For 8 crystals that contain zinc, the band gap and mean nearest-neighbour distance were calculated in the unnamed code at the r2SCAN level and are listed in the table.

```
crystal    structure  band gap (eV)  mean nearest-neighbour distance (Å)
TiZnSeC          R3m           0.54                                 2.06
ZnAgPt2         Pmmm           0.00                                 2.71
ZnNiSn2        P-3m1           0.00                                 2.57
HfZn2Ge       P4/mmm           0.00                                 2.78
Mg2ZnHgO4       Amm2           1.04                                 1.99
TaMnZn          Ama2           0.00                                 2.41
ZnSiP2          Ama2           0.15                                 2.25
Zn2Cd3O5        R-3m           0.45                                 2.24
```

Sorting by band gap roughly reverses the order by mean nearest-neighbour distance: a larger band gap mostly goes with a smaller mean nearest-neighbour distance.